### Table of point defects in crystals that contain zinc with defect formation energy and maximum shift of a host atom

This table covers 14 point defects in crystals that contain zinc. It shows the defect formation energy and maximum shift of a host atom of each. The values were computed with PET-MAD-S 1.6, using UPET.

```
crystal     crystal structure                                                                              defect  defect formation energy (eV)  max. shift of a host atom (Å)
CaZn2BiAs                P3m1                                                   Bi interstitial, cell of 31 atoms                          2.99                          3.367
MgZnO2                   P3m1                                                   Mg interstitial, cell of 33 atoms                          2.23                          1.738
MgZn5Te3S3                 Pm                                          Te vacancy (site 2 of 3), cell of 23 atoms                          3.27                          0.840
ZnSnAs2                   R3m                         Zn-on-As antisite (next to 1 Sn and 3 Zn), cell of 28 atoms                          1.96                          0.269
Zn3CdSeS3                P3m1  Zn vacancy (next to 4 S), +3% biaxial strain in the (0001) plane, cell of 31 atoms                          4.41                          0.200
BaZn2As2               I4/mmm                                                 Zn-on-As antisite, cell of 25 atoms                          2.74                          0.179
HfZn2             cubic Laves                                                        Hf vacancy, cell of 23 atoms                          2.09                          0.176
Cu2ZnSnSe4                I-4                                                 Cu-on-Sn antisite, cell of 32 atoms                          1.22                          0.174
RbZn4As3               P4/mmm                                                 As-on-Zn antisite, cell of 32 atoms                          1.97                          0.122
MgZn2             cubic Laves                                                    H interstitial, cell of 25 atoms                          0.85                          0.102
ZnCuS2                   P3m1         Cu-on-Zn antisite, +2% biaxial strain in the (0001) plane, cell of 36 atoms                          1.47                          0.071
ZrZn2             cubic Laves                                                        Zn vacancy, cell of 23 atoms                          2.17                          0.064
ZnPt5P                 P4/mmm                                                  Zn-on-P antisite, cell of 28 atoms                          1.23                          0.063
ZnPt3              Cu3Au type                                                 Zn-on-Pt antisite, cell of 32 atoms                          0.86                          0.050
```

The Zn vacancy in Zn3CdSeS3 has the highest defect formation energy in the table, at 4.41 eV. The H interstitial in MgZn2 has the lowest, at 0.85 eV. Crystals with a larger maximum shift of a host atom mostly have a higher defect formation energy as well. This is a tendency, not a strict rule. An exception: the Cu-on-Sn antisite in Cu2ZnSnSe4 has a maximum shift of a host atom of 0.174 Å, above the 0.064 Å of the Zn vacancy in ZrZn2. Its defect formation energy, 1.22 eV, is lower than the 2.17 eV of the Zn vacancy in ZrZn2. The mean defect formation energy is 3.05 eV for the 3 crystals that contain sulfur. It is 1.85 eV for the others.

The defect energies use the pure elements as the source and sink of atoms. The defects are neutral.